**Maximum atomic spin moment and lattice parameter a in a set of crystals with the Heusler structure**

The values in the following table are maximum atomic spin moment and lattice parameter a for 7 crystals with the Heusler structure, all computed with PBE in VASP.

| crystal | max. spin moment of an atom (μB) | a (Å) |
|---|---|---|
| Eu2AlHg | 6.548 | 7.6866 |
| Li2ErIn | 2.479 | 6.9683 |
| CdFe2Hg | 2.764 | 6.4434 |
| MnCo2Sb | 3.476 | 6.0174 |
| MnRu2Si | 2.891 | 5.9039 |
| V2FeSi | 2.064 | 5.8674 |
| Zr2TiSi | 0.917 | 4.7271 |

Of all entries, Eu2AlHg shows the largest maximum atomic spin moment (6.548 μB) and Zr2TiSi the smallest (0.917 μB). In most pairs of crystals, the one with the larger lattice parameter a also has the larger maximum atomic spin moment. Compare Li2ErIn and MnCo2Sb: lattice parameter a 6.9683 Å and 6.0174 Å, maximum atomic spin moment 2.479 μB and 3.476 μB. Here the crystal with the larger lattice parameter a has the smaller maximum atomic spin moment, against the trend.